### Calculated volume per atom, density and formation energy of crystals that contain molybdenum

Using GPAW at the r2SCAN+D3(BJ) level, we have calculated the volume per atom, density and formation energy of 15 crystals that contain molybdenum. The results are collected in the table below.

```
crystal	structure	volume per atom (Å³)	density (g/cm³)	formation energy (eV/atom)
MoPI	P6_3mc	21.0	6.7	-0.09
WMoTe4	Pmn2_1	25.8	8.5	-0.22
MoTe2	P2_1/m	25.5	7.6	-0.31
Mo2TeSe2S	P3m1	20.8	6.8	-0.69
Mo2TeSe2S	Pm	20.9	6.7	-0.71
Mo2TeSeS2	P3m1	20.2	6.3	-0.76
TiW2MoSe8	Pmm2	20.7	7.6	-0.76
NbMo3Se8	Pmm2	20.7	6.8	-0.81
TaMoSe4	Cm	21.1	7.8	-0.84
W3MoSeS7	P3m1	18.2	7.2	-0.98
WMoS4	P-6m2	17.9	6.3	-1.04
WMo2S6	P-6m2	18.4	5.7	-1.04
TaW2MoS8	P3m1	18.3	6.8	-1.08
TaMoS4	P-6m2	18.7	6.0	-1.16
ZrMoS4	Cm	19.7	4.4	-1.25
```

On the whole, the data show a positive tendency, with a higher formation energy mostly found alongside a larger volume per atom. Comparing ZrMoS4 with W3MoSeS7 illustrates a departure from the trend. With a volume per atom of 19.7 Å³ against 18.2 Å³, ZrMoS4 might be expected to follow the pattern, yet its formation energy of −1.25 eV/atom is lower than the −0.98 eV/atom found for W3MoSeS7. Another deviation concerns TaMoSe4 and Mo2TeSe2S (P3m1). Although the volume per atom of TaMoSe4 is larger (21.1 Å³ versus 20.8 Å³), its formation energy is lower (−0.84 eV/atom versus −0.69 eV/atom).